Reading a table of films with (0001) faces that contain gold: mean nearest-neighbour distance, work function and density of states near the Fermi level

We begin with a table of 8 films with (0001) faces that contain gold, giving the mean nearest-neighbour distance, work function and density of states near the Fermi level of each as calculated with PBE in the program Quantum ESPRESSO.

| crystal | crystal structure | film | mean nearest-neighbour distance (Å) | work function (eV) | DOS within 0.2 eV of the Fermi level (states/eV per atom) |
|---|---|---|---|---|---|
| CuAu2(0001) | P-3m1 | 20.1 Å | 2.6814 | 4.9 | 0.290 |
| Ag2Au(0001) | CdI2 type | 21.7 Å | 2.9197 | 4.5 | 0.299 |
| AgAu2(0001) | – | 7 Å, Au at the surface | 2.9167 | 4.9 | 0.304 |
| Mg2AlAu(0001) | – | 8 Å, Al at the surface | 2.7370 | 4.2 | 0.309 |
| Au(0001) | hcp | 17.1 Å | 2.9207 | 5.2 | 0.323 |
| Mg3Au(0001) | P6_3/mmc | 17.2 Å | 2.7673 | 3.3 | 0.338 |
| Mg2ScAu(0001) | – | 8 Å, Sc at the surface | 2.8231 | 2.5 | 0.684 |
| CoCuAu(0001) | – | 13 Å, Au at the surface | 2.5201 | 5.1 | 0.953 |

Setting the density of states near the Fermi level against the mean nearest-neighbour distance, we find no consistent pattern in these crystals. The largest mean nearest-neighbour distance in the table belongs to Au(0001), at 2.9207 Å, and the smallest to CoCuAu(0001), at 2.5201 Å.